### Static permittivity, electronic permittivity and isotopically pure lattice thermal conductivity at 300 K of crystals that contain germanium

The static permittivity, electronic permittivity and isotopically pure lattice thermal conductivity at 300 K given here for 8 crystals that contain germanium came from r2SCAN calculations run in the unnamed plane-wave code.

| crystal | static relative permittivity | electronic relative permittivity | lattice thermal conductivity at 300 K, single isotopes (W/(m K)) |
|---|---|---|---|
| GeO2 (Pbcn) | 13.01 | 4.1 | 29.7 |
| Ge3SnO8 (Immm) | 14.60 | 4.1 | 23.6 |
| SiGe (zinc blende) | 12.96 | 12.9 | 208.8 |
| Zn2SiGeP4 (I-4) | 11.73 | 10.0 | 31.7 |
| HfGeO4 (I4_1/a) | 16.18 | 4.3 | 12.8 |
| GeSnO4 (I4_1md) | 15.23 | 4.1 | 17.7 |
| Si3GeO8 (C2/m) | 11.32 | 3.4 | 45.4 |
| ZrGeO4 (I4_1/a) | 17.15 | 4.5 | 13.6 |

In most pairs of crystals, the one with the higher isotopically pure lattice thermal conductivity at 300 K had the lower static permittivity. Not every pair followed it. SiGe had a higher isotopically pure lattice thermal conductivity at 300 K than Zn2SiGeP4 (208.8 W/(m K) against 31.7 W/(m K)), but a static permittivity of 12.96, which was higher than the 11.73 of Zn2SiGeP4. The highest isotopically pure lattice thermal conductivity at 300 K in the table belonged to SiGe (208.8 W/(m K)), the lowest to HfGeO4 (12.8 W/(m K)).